Listed below are the density of states near the Fermi level, band gap, density and volume per atom of 21 crystals that contain yttrium. All values were calculated with r2SCAN+rVV10 in VASP 6.6.1.

| crystal | DOS within 0.2 eV of the Fermi level (states/eV per atom) | band gap (eV) | density (g/cm³) | volume per atom (Å³) |
|---|---|---|---|---|
| YBi (rock salt) | 0.12 | 0.000 | 7.925 | 31.21 |
| Y4Te3 (R-3m) | 0.59 | 0.000 | 5.761 | 30.41 |
| YSb (rock salt) | 0.11 | 0.000 | 5.894 | 29.68 |
| YPb3 (Cu3Au type) | 0.55 | 0.000 | 10.412 | 28.33 |
| YTl (CsCl type) | 0.64 | 0.000 | 9.105 | 26.74 |
| YIn (CsCl type) | 0.46 | 0.000 | 6.473 | 26.13 |
| YCd (CsCl type) | 0.85 | 0.000 | 6.492 | 25.75 |
| YCI (C2/m) | 0.30 | 0.000 | 5.133 | 24.56 |
| YPdSn (half-Heusler) | 1.01 | 0.000 | 7.276 | 23.89 |
| YAg (CsCl type) | 0.59 | 0.000 | 6.933 | 23.57 |
| YCd3 (Fm-3m) | 0.30 | 0.000 | 7.932 | 22.30 |
| Y3InO (Pm-3m) | 0.58 | 0.000 | 6.136 | 21.52 |
| YS (rock salt) | 0.44 | 0.000 | 4.805 | 20.90 |
| YAu2 (I4/mmm) | 0.34 | 0.000 | 12.960 | 20.62 |
| YCl (CsCl type) | 0.33 | 0.000 | 5.079 | 20.33 |
| Y2Al3Fe (R-3m) | 0.74 | 0.000 | 4.522 | 19.25 |
| YRh2Ge2 (I4/mmm) | 0.44 | 0.000 | 8.435 | 17.32 |
| YPd3 (Cu3Au type) | 0.47 | 0.000 | 9.945 | 17.04 |
| YNi3 (Cu3Au type) | 0.71 | 0.000 | 7.941 | 13.85 |
| YAuH4 (Cmmm) | 0.07 | 0.000 | 7.402 | 10.84 |
| YB6 (Pm-3m) | 0.12 | 0.000 | 3.744 | 9.74 |

Across the table, the density gives no clear indication of the density of states near the Fermi level. Of all entries, YAu2 has the highest density and YB6 the lowest density, with 12.960 g/cm³ and 3.744 g/cm³. A pair with similar density but clearly different density of states near the Fermi level is YCd3 (7.932 g/cm³, 0.30 states/eV per atom) and YNi3 (7.941 g/cm³, 0.71 states/eV per atom).